Computed values of mean nearest-neighbour distance and density for crystals of three elements

The table below lists the mean nearest-neighbour distance and density of 9 crystals of three elements, as calculated with PBE+D3(BJ) in GPAW. The column of mean atomic masses was derived from the formulas, not from the calculations.

| crystal | mean atomic mass (u) | mean nearest-neighbour distance (Å) | density (g/cm³) |
|---|---|---|---|
| HfTiTe4 (C2/m) | 122.79 | 2.79 | 7.6 |
| Ta2NbTe6 (Cm) | 135.60 | 2.73 | 9.0 |
| Ta2Br5Cl3 (Cm) | 86.78 | 2.48 | 5.3 |
| Al2Ga3As5 (Cm) | 63.77 | 2.46 | 4.6 |
| TaWS4 (C2/m) | 82.17 | 2.42 | 7.5 |
| NbMoS4 (Pmmn) | 52.85 | 2.42 | 4.9 |
| NbVSe5 (Pm) | 76.96 | 2.31 | 4.8 |
| NaBiO2 (P4mm) | 65.99 | 2.25 | 7.2 |
| AlBN2 (P-3m1) | 16.45 | 1.66 | 2.2 |

As a rule, though not without exceptions, the mean atomic mass is higher for those crystals whose mean nearest-neighbour distance is larger. An exception to this is found in Al2Ga3As5 and NbVSe5. The mean nearest-neighbour distance of Al2Ga3As5 is larger (2.46 Å against 2.31 Å), yet its mean atomic mass is lower, at 63.77 u compared with 76.96 u. Another case of this kind is found when NbMoS4 is compared with NaBiO2. The larger mean nearest-neighbour distance belongs to NbMoS4 (2.42 Å versus 2.25 Å), but a mean atomic mass of 52.85 u is obtained for it, which is lower than the 65.99 u of NaBiO2. At one end of the range lies HfTiTe4, whose mean nearest-neighbour distance of 2.79 Å is the largest in the table. At the other end lies AlBN2, with 1.66 Å.